**Table of change in volume per atom and maximum gap near the Fermi level for point defects in crystals that contain germanium**

The table lists the change in volume per atom and maximum gap near the Fermi level of 8 point defects in crystals that contain germanium, calculated with PBEsol in the unnamed plane-wave code.

| crystal | crystal structure | defect | change in volume (%) | max. gap near the Fermi level (eV) |
|---|---|---|---|---|
| GeO2 | rutile | 6.25% Pb | 2.94 | 1.2 |
| Zr3GeO8 | Cmmm | Cl-doped, cell of 24 atoms | 4.77 | 2.3 |
| Ge | P6_3/mmc | Fe-doped, cell of 48 atoms | −1.40 | 0.3 |
| Ti2SiGeO8 | Immm | Nb-doped, cell of 36 atoms | 1.23 | 1.2 |
| Ti2Pt2SiGe | P-4m2 | 25% Ta, −0.75% biaxial strain in the (001) plane | 1.23 | 0.9 |
| Si3Ge3N8 | C2 | Sb-doped, cell of 28 atoms | 3.39 | 1.6 |
| Si9Ge | Cm | 5.56% B | −4.70 | 0.3 |
| Si3Ge2SnN8 | C2/m | 12.5% In | 1.40 | 1.2 |

For the 3 crystals that contain oxygen, the mean maximum gap near the Fermi level is 1.6 eV. The remaining crystals give 0.9 eV. On the whole, the change in volume per atom is larger where the maximum gap near the Fermi level is larger.